# Calculated density and longitudinal speed of sound of crystals of four elements

For 13 crystals of four elements, the density and longitudinal speed of sound were calculated with rigid-ion Morse in LAMMPS 22 Jul 2025, and the results are collected in the following table. The mean atomic mass given in the table is not a result of the calculations but follows directly from the formula.

| crystal | structure | density (g/cm³) | longitudinal speed of sound (km/s) | mean atomic mass (u) |
|---|---|---|---|---|
| Ba4TiSnO8 | C2/m | 6.324 | 5.091 | 60 |
| MgZnGe2O6 | Cm | 5.023 | 6.506 | 33 |
| Ba4TiSn3O12 | Im-3m | 6.928 | 6.336 | 57 |
| MnCoSn2O6 | R3 | 6.348 | 6.756 | 45 |
| Ti2MnNi3O8 | R-3m | 4.972 | 7.285 | 32 |
| Ba6SiGeO10 | I-42m | 5.777 | 4.335 | 60 |
| Zn4Si3GeO12 | R3 | 5.646 | 7.809 | 31 |
| BaCaSn2O6 | Fm-3m | 6.272 | 6.686 | 51 |
| Mg2ZrGeO6 | R3 | 4.707 | 7.506 | 31 |
| AlCuSn2O6 | R3 | 6.799 | 6.113 | 42 |
| Ti2GeSnO8 | P3 | 2.453 | 5.478 | 35 |
| Mg2TiGeO6 | R3 | 4.298 | 8.191 | 27 |
| Ti2SiGeO8 | C2/m | 4.653 | 9.784 | 27 |

The values of the longitudinal speed of sound extend from 4.335 km/s, obtained for Ba6SiGeO10, up to 9.784 km/s, obtained for Ti2SiGeO8. The longitudinal speed of sound and the mean atomic mass are broadly related in the opposite sense, a higher longitudinal speed of sound usually going with a lower mean atomic mass. The tendency does not hold for BaCaSn2O6 and Ti2GeSnO8. Here BaCaSn2O6 has the higher longitudinal speed of sound (6.686 km/s, against 5.478 km/s for Ti2GeSnO8), but its mean atomic mass, 51 u, is higher than the 35 u found for Ti2GeSnO8. MnCoSn2O6 and MgZnGe2O6 constitute a further case in which the tendency is not obeyed. Despite the higher longitudinal speed of sound of MnCoSn2O6 (6.756 km/s, as against 6.506 km/s), the mean atomic mass calculated for MnCoSn2O6, 45 u, is higher than the 33 u of MgZnGe2O6. Averaged over the 4 crystals that contain barium, the longitudinal speed of sound amounts to 5.612 km/s. For the rest of the table the corresponding mean is 7.270 km/s.